Exercise: comparing distance to the site's neighbours and change in volume per atom across point defects in crystals that contain zinc

For this exercise, 8 point defects in crystals that contain zinc were calculated with PBE in GPAW, and the table gives their distance to the site's neighbours and change in volume per atom.

| crystal | crystal structure | defect | mean distance to neighbours (Å) | change in volume (%) |
|---|---|---|---|---|
| Zn5Hg3Se8 | Pm | 12.5% As | 2.5366 | -0.56 |
| ZnCd2S3 | P3m1 | 16.7% P | 2.5676 | -0.46 |
| MgZn2O3 | P6_3mc | Mn-doped, cell of 36 atoms | 2.0602 | 0.57 |
| ZnTe | zinc blende | Al-doped, cell of 32 atoms | 2.6858 | 1.46 |
| MgZn3Cd2O6 | P3m1 | Ag-doped, cell of 36 atoms | 2.2680 | 1.65 |
| ZnAs | Pbca | 12.5% Ga | 2.6871 | 2.06 |
| Zn3CdS4 | P3m1 | Br-doped, cell of 32 atoms | 2.7644 | 2.54 |
| ZnSe | I-4m2 | 25% In, −1% biaxial strain in the (001) plane | 2.7500 | 7.95 |

Of the crystals in the table, Br-doped Zn3CdS4 has the largest distance to the site's neighbours, 2.7644 Å, and Mn-doped MgZn2O3 the smallest, 2.0602 Å. Crystals with a larger change in volume per atom mostly have a larger distance to the site's neighbours as well. Not every pair follows this. Although Mn-doped MgZn2O3 has a larger change in volume per atom than Zn5Hg3Se8 with 12.5% As (0.57 % against -0.56 %), its distance to the site's neighbours is smaller (2.0602 Å against 2.5366 Å).